Calculated maximum atomic spin moment, mean nearest-neighbour distance and work function of single layers

The maximum atomic spin moment, mean nearest-neighbour distance and work function of 17 single layers appear in the table that follows. They come from calculations with PBEsol, carried out in GPAW 26.7.0.

| crystal | max. spin moment of an atom (μB) | mean nearest-neighbour distance (Å) | work function (eV) |
|---|---|---|---|
| TiPbPBr | 0.28 | 2.535 | 4.03 |
| LaCeTe6 | 0.55 | 3.145 | 4.75 |
| TiCl3 | 0.72 | 2.396 | 5.12 |
| TiBr3 | 0.74 | 2.554 | 4.89 |
| FeTe | 1.78 | 2.530 | 4.24 |
| FeNiO4 | 1.86 | 1.864 | 7.30 |
| FeRhO4 | 1.92 | 1.899 | 7.04 |
| FeCoO4 | 1.99 | 1.866 | 7.47 |
| MnFeTe2 | 2.00 | 2.547 | 4.39 |
| FeCuO4 | 2.10 | 1.841 | 7.84 |
| NbCrS4 | 2.11 | 2.360 | 5.58 |
| MnAsS3 | 2.12 | 2.321 | 5.15 |
| TaCrTe4 | 2.43 | 2.683 | 4.63 |
| CrNiBr6 | 2.65 | 2.435 | 5.99 |
| CdFePBr | 2.66 | 2.456 | 5.36 |
| FeBr2 | 3.37 | 2.578 | 5.06 |
| MnPSeS2 | 3.92 | 2.174 | 4.89 |

At one end of the range of maximum atomic spin moments stands MnPSeS2, with 3.92 μB. At the other end is TiPbPBr, with 0.28 μB. In this table there is no clear relation between the work function and the maximum atomic spin moment. If we group together the 3 crystals that contain titanium, their maximum atomic spin moments average 0.58 μB. The other crystals average 2.25 μB. The work function hardly distinguishes TiCl3 (5.12 eV) from FeBr2 (5.06 eV), yet their maximum atomic spin moments differ markedly, at 0.72 μB and 3.37 μB.